**Computed effective electron mass and band gap for crystals of three elements**

This table collects rSCAN results for the effective electron mass and band gap of 6 crystals of three elements. I performed the calculations with VASP. The structures used here had been relaxed beforehand with r2SCAN+rVV10, a different method.

| crystal | structure | electron mass (mₑ) | band gap (eV) |
|---|---|---|---|
| Ge2Bi2Se5 | P-3m1 | 0.170 | 0.63 |
| GaBN2 | P-6m2 | 0.854 | 1.74 |
| SnPbTe2 | Amm2 | 0.190 | 0.37 |
| W4Te7Se | P3m1 | 0.483 | 0.59 |
| GaBP2 | P-6m2 | 0.357 | 0.72 |
| GaBN2 | Aem2 | 0.520 | 3.05 |

The effective electron mass ranges from 0.170 mₑ for Ge2Bi2Se5 to 0.854 mₑ for GaBN2 (P-6m2). As a rule, though not without exceptions, the crystals with a larger band gap are also those whose effective electron mass is larger. An exception: Ge2Bi2Se5 has a larger band gap than SnPbTe2 (0.63 eV against 0.37 eV), yet its effective electron mass of 0.170 mₑ is smaller than the 0.190 mₑ of SnPbTe2. I find a mean effective electron mass of 0.577 mₑ for the 3 crystals that contain boron, and of 0.281 mₑ for all others.